# Potassium vacancies: outward shift of the neighbours, defect formation energy and maximum shift of a host atom

For 12 potassium vacancies, the outward shift of the neighbours, defect formation energy and maximum shift of a host atom given here were calculated with r2SCAN, using the unnamed plane-wave code.

```
crystal   crystal structure                                      defect  mean outward shift of neighbours (Å)  defect formation energy (eV)  max. shift of a host atom (Å)
K2Ga3                I4/mmm  K vacancy (16-fold site), cell of 29 atoms                                 -0.10                          0.72                           0.54
KCrO2                  C2/m                 K vacancy, cell of 31 atoms                                  0.04                          1.28                           0.15
KHg2                   Imma                 K vacancy, cell of 23 atoms                                 -0.04                          1.29                           0.13
K2BaSi4                Ima2  K vacancy (10-fold site), cell of 27 atoms                                 -0.05                          1.51                           1.53
KNi2Se2              I4/mmm                 K vacancy, cell of 24 atoms                                 -0.02                          1.89                           0.13
K2GeAs2                Ibam                 K vacancy, cell of 29 atoms                                  0.02                          2.21                           0.33
CsKTl2O2                P-1                 K vacancy, cell of 35 atoms                                  0.25                          2.55                           0.29
KPd2O3                 R-3m                 K vacancy, cell of 23 atoms                                  0.05                          3.11                           0.07
K6Si2O7              P2_1/c   K vacancy (site 1 of 3), cell of 29 atoms                                  0.13                          3.94                           0.40
K2PtCl4              P4/mmm                 K vacancy, cell of 27 atoms                                  0.06                          4.64                           0.15
KNiF3      cubic perovskite                 K vacancy, cell of 39 atoms                                  0.07                          5.38                           0.07
K2BrClO6                R3m   K vacancy (site 1 of 2), cell of 69 atoms                                  0.26                          5.65                           0.49
```

The K vacancy in K2BrClO6 shows the largest outward shift of the neighbours in the table (0.26 Å), while the smallest belongs to the K vacancy in K2Ga3 (-0.10 Å). Taken as a whole, the table shows a tendency for the defect formation energy to be higher in crystals whose outward shift of the neighbours is larger. The K vacancy in CsKTl2O2 goes against this trend. Its outward shift of the neighbours is larger than that of the K vacancy in K2PtCl4, 0.25 Å against 0.06 Å. Yet its defect formation energy is lower, 2.55 eV against 4.64 eV.